Band gap on the k-point mesh and volume per atom were calculated for 9 crystals that contain oxygen with PBE+U in VASP and are collected below. Zero stands for any gap under 0.1 eV.

| crystal | structure | gap on the k-point mesh (eV) | volume per atom (Å³) |
|---|---|---|---|
| FeNiBi2O8 | Imm2 | 0.0 | 12.54 |
| Rb2Mn3O7 | P-42_1m | 0.7 | 18.58 |
| Cr3PbO4F6 | Fm-3m | 0.0 | 10.36 |
| Sr3NiRhO6 | R-3c | 0.0 | 13.71 |
| K3Mn6O13 | C2/m | 0.0 | 12.02 |
| Mg3MnNi3O8 | R-3m | 2.2 | 9.98 |
| AlCo3B6O15 | R3 | 2.6 | 10.02 |
| Sr3LaCoO6 | R-3c | 2.1 | 14.73 |
| Ba2Mn5Ge3O18 | P-6 | 0.5 | 14.96 |

In this set, volume per atom does not follow band gap on the k-point mesh in any clear way.

Caveat: some of these crystals exist only on paper, and calculations of this kind do not show which of them can be made.